Values of density and lattice parameter a for 11 crystals of space group Ima2 that contain phosphorus follow. They were calculated with MACE-MPA-0 in MACE. The formula alone gives the mean atomic mass. It is not a calculated result.

```
crystal,mean atomic mass (u),density (g/cm³),a (Å)
Ga2PN,46,4.7,7.133
Ga4AsP2N,54,4.7,7.531
Ga2AsP,61,4.6,7.951
GaAlP2,40,3.2,7.788
GaInAsP,73,4.8,8.289
Cs2SiAsP,80,3.9,6.292
GaTlAsP,95,6.2,8.256
K2MnPI,58,2.9,6.540
In2AsP,84,5.0,8.598
Al2PN,25,2.7,6.963
Al2SbP,52,3.5,8.210
```

The lattice parameter a is largest for In2AsP (8.598 Å) and smallest for Cs2SiAsP (6.292 Å). On the whole, the lattice parameter a is larger where the density is higher. The trend does not hold for Ga2PN and Al2SbP. Ga2PN has the higher density, 4.7 g/cm³ against 3.5 g/cm³, but its lattice parameter a is smaller, 7.133 Å against 8.210 Å.